A comparison of longitudinal speed of sound, Poisson's ratio and elastic constant C33 among crystals of space group P-3m1

Here we give the longitudinal speed of sound, Poisson's ratio and elastic constant C33 for 7 crystals of space group P-3m1. These are calculated values, obtained with MACE-MPA-0 in MACE 0.3.16.

| crystal | longitudinal speed of sound (km/s) | Poisson's ratio | C33 (GPa) |
|---|---|---|---|
| HfV2O6 | 7.015 | 0.36 | 324.30 |
| Ba2Sr7 | 2.401 | 0.33 | 26.63 |
| Ga2InBiO6 | 5.687 | 0.33 | 225.40 |
| Al2GaInO6 | 7.626 | 0.29 | 318.41 |
| WMo3N4 | 8.127 | 0.29 | 900.43 |
| Zr3HfCr2N6 | 6.667 | 0.27 | 437.32 |
| Al6Ni3Ag | 6.633 | 0.27 | 271.68 |

The elastic constant C33 ranges from 26.63 GPa for Ba2Sr7 to 900.43 GPa for WMo3N4. There is a general trend for the longitudinal speed of sound and the elastic constant C33 to rise together, although it does not hold for every crystal. Al2GaInO6 goes against the trend when set beside Zr3HfCr2N6. Its longitudinal speed of sound is higher, 7.626 km/s against 6.667 km/s, while its elastic constant C33 is lower, 318.41 GPa against 437.32 GPa. A calculation of this type does not establish that a crystal can be made, and several of the crystals here exist only on paper.